Listed are 12 crystals of four elements with their volumes per atom, as calculated with PET-OMAD-S in UPET. Mean atomic masses derive from the formulas, not from the calculations.

\begin{tabular}{lrrr}
\hline
crystal & structure & mean atomic mass (u) & volume per atom (Å³) \\
\hline
Sc2GaBN4 & P3m1 & 28.3 & 11.5 \\
Ca2Li2AsP & Pmm2 & 33.3 & 20.0 \\
KYCuO3 & Imm2 & 39.9 & 13.1 \\
Li2ZnCdP2 & R3m & 42.3 & 16.8 \\
Sr3HfTiO7 & I4mm & 50.1 & 13.6 \\
Mg4Te2SeS & P4/mmm & 57.9 & 22.5 \\
Mg6Te3Se2S & Cm & 59.9 & 28.8 \\
NaAuRe2O8 & I-4 & 60.0 & 13.7 \\
VW2MoSi8 & P-1 & 61.6 & 13.1 \\
NbWCN & P-6m2 & 75.7 & 12.1 \\
Ba2TaBiO6 & Pmm2 & 76.1 & 17.4 \\
ScTaPb2S6 & Pmna & 83.3 & 22.2 \\
\hline
\end{tabular}

The table shows no clear relation between volume per atom and mean atomic mass.